Computed mean nearest-neighbour distance, density, Fermi velocity and density of states near the Fermi level for crystals of space group P-6m2

Calculations with LDA in GPAW supply the mean nearest-neighbour distance, density, Fermi velocity and density of states near the Fermi level of 9 crystals of space group P-6m2, which the following table sets side by side.

```
crystal	mean nearest-neighbour distance (Å)	density (g/cm³)	mean Fermi velocity (×10⁵ m/s)	DOS within 0.2 eV of the Fermi level (states/eV per atom)
HfWN2	2.17	15.38	2.89	0.177
HfTaN2	2.19	15.14	5.06	0.312
HfNbN2	2.21	11.45	3.71	0.397
HfVN2	2.11	11.05	3.40	0.423
ZrHfN2	2.24	10.94	6.39	0.257
Ag3Sn	2.84	10.16	12.32	0.266
TaNbP2	2.51	9.13	3.49	0.185
BaAuAs	2.86	8.68	2.63	0.264
MgCuSe2	2.48	4.87	3.93	0.422
```

- The density ranges from 4.87 g/cm³ for MgCuSe2 up to 15.38 g/cm³ for HfWN2.
- The table shows an opposing tendency: a higher density usually goes with a smaller mean nearest-neighbour distance.
- Compare HfTaN2 with HfVN2. The density is higher for HfTaN2, 15.14 g/cm³ against 11.05 g/cm³, and still the mean nearest-neighbour distance of HfTaN2 is larger: 2.19 Å against 2.11 Å.
- Swapping one element for its heavier neighbour in the same group raises the density each time: HfVN2 11.05 g/cm³, HfNbN2 11.45 g/cm³, HfTaN2 15.14 g/cm³.